Table of mean nearest-neighbour distance and density for crystals that contain tellurium

The following table gives calculated mean nearest-neighbour distance and density for 8 crystals that contain tellurium. The calculations used PBEsol as implemented in VASP. Unlike the other columns, the mean atomic mass derives from the formula rather than from the calculations.

| crystal | structure | mean nearest-neighbour distance (Å) | mean atomic mass (u) | density (g/cm³) |
|---|---|---|---|---|
| K4Li4TeS3 | I4mm | 2.7650 | 33.99 | 2.435 |
| Nb3Cu2TeS6 | Amm2 | 2.3657 | 60.48 | 5.569 |
| Ge3TeSe2 | P2/m | 2.8150 | 83.91 | 6.074 |
| Zn4Cd4Te5Se3 | Pm | 2.5724 | 99.13 | 5.741 |
| CdCu4HgSn2Te8 | Amm2 | 2.6175 | 114.09 | 6.414 |
| InTe | NiAs type | 3.0977 | 121.21 | 6.803 |
| Zn3Hg3Te4Se2 | Cm | 2.5797 | 122.19 | 6.945 |
| Pb5Te3S2 | I4/mmm | 2.9978 | 148.29 | 8.067 |

The mean atomic mass and the density tend to rise together in this table. Take Zn4Cd4Te5Se3 and Ge3TeSe2. The mean atomic mass of Zn4Cd4Te5Se3 is higher, 99.13 u against 83.91 u, but its density, 5.741 g/cm³, is lower than that of Ge3TeSe2, 6.074 g/cm³. The volume per atom of Zn4Cd4Te5Se3 is 28.67 Å³, against 22.94 Å³ for Ge3TeSe2. This larger volume explains why Zn4Cd4Te5Se3 is the less dense crystal even though its atoms are heavier on average.